### Calculated electron affinity and band gap of films with (110) faces

Listed below are the electron affinity and band gap of 6 films with (110) faces, as calculated with PBE+D4 in VASP. For the crystal structures, a prior relaxation with PBE was used.

| crystal | crystal structure | film | electron affinity (eV) | band gap (eV) |
|---|---|---|---|---|
| GaAs(110) | zinc blende | 16.3 Å | 4.208 | 0.7 |
| AlAs(110) | zinc blende | 8.1 Å | 4.200 | 1.2 |
| BaSe(110) | rock salt | 18.9 Å | 2.237 | 1.7 |
| KI(110) | CsCl type | 12.3 Å | 1.998 | 3.0 |
| KCl(110) | CsCl type | 8.1 Å | 1.402 | 4.1 |
| BaSrO2(110) | P4/mmm | 5.4 Å | 1.224 | 1.6 |

As a tendency, band gap drops as electron affinity grows. Entries with a larger electron affinity generally show a smaller band gap. Against this tendency, KI(110) has a larger electron affinity than BaSrO2(110) (1.998 eV against 1.224 eV) but a larger band gap (3.0 eV against 1.6 eV). The largest electron affinity in the table belongs to GaAs(110), at 4.208 eV, and the smallest to BaSrO2(110), at 1.224 eV.